Change in volume per atom and distance to the site's neighbours of point defects in crystals that contain strontium

For 14 point defects in crystals that contain strontium, the table gives the change in volume per atom and distance to the site's neighbours as MACE-MPA-0 calculations in MACE 0.3.16 yield them.

<table>
<tr><th>crystal</th><th>crystal structure</th><th>defect</th><th>change in volume (%)</th><th>mean distance to neighbours (Å)</th></tr>
<tr><td>Sr2ZnN2</td><td>I4/mmm</td><td>Sc-doped, cell of 25 atoms</td><td>-4.137</td><td>2.34</td></tr>
<tr><td>SrCu2O2</td><td>I4_1/amd</td><td>Lu-doped, cell of 30 atoms</td><td>-2.125</td><td>2.29</td></tr>
<tr><td>Sr2RuSnO6</td><td>I4/m</td><td>Ga-doped, cell of 40 atoms</td><td>-1.697</td><td>2.03</td></tr>
<tr><td>SrCu2As2</td><td>P-3m1</td><td>16.7% S</td><td>-1.225</td><td>2.51</td></tr>
<tr><td>SrSiO3</td><td>cubic perovskite</td><td>Ag-doped, cell of 40 atoms</td><td>-0.502</td><td>2.63</td></tr>
<tr><td>SrAl2GaSi</td><td>P-3m1</td><td>Au-doped, cell of 40 atoms</td><td>-0.120</td><td>2.57</td></tr>
<tr><td>SrRu2PbO6</td><td>Imm2</td><td>4.17% N</td><td>0.101</td><td>1.82</td></tr>
<tr><td>Sr3AlO</td><td>Pm-3m</td><td>N-doped, cell of 40 atoms</td><td>0.630</td><td>2.57</td></tr>
<tr><td>SrMg2N2</td><td>P4mm</td><td>C-doped, cell of 40 atoms</td><td>0.977</td><td>2.35</td></tr>
<tr><td>Sr2NCl</td><td>R-3m</td><td>C-doped, cell of 28 atoms</td><td>1.129</td><td>2.68</td></tr>
<tr><td>SrAg2Ge2</td><td>I4/mmm</td><td>Ba-doped, cell of 25 atoms</td><td>1.331</td><td>3.52</td></tr>
<tr><td>SrLiSn</td><td>P6_3/mmc</td><td>25% In</td><td>1.457</td><td>2.98</td></tr>
<tr><td>SrO</td><td>rock salt</td><td>As-doped, cell of 32 atoms</td><td>4.431</td><td>2.82</td></tr>
<tr><td>Sr2N</td><td>R-3m</td><td>25% B</td><td>6.194</td><td>2.76</td></tr>
</table>

Sc-doped Sr2ZnN2 has the smallest change in volume per atom of the set and Sr2N with 25% B the largest, with -4.137 % and 6.194 %. Crystals with a larger change in volume per atom tend to have a larger distance to the site's neighbours as well. Compare C-doped SrMg2N2 with Ag-doped SrSiO3: the change in volume per atom of C-doped SrMg2N2, 0.977 %, exceeds that of Ag-doped SrSiO3, -0.502 %, yet the distance to the site's neighbours of C-doped SrMg2N2, 2.35 Å, is smaller than the 2.63 Å of Ag-doped SrSiO3. Another pair runs against the tendency. Although SrRu2PbO6 with 4.17% N shows the larger change in volume per atom (0.101 %, compared with -4.137 % for Sc-doped Sr2ZnN2), its distance to the site's neighbours of 1.82 Å is smaller than that of Sc-doped Sr2ZnN2 (2.34 Å).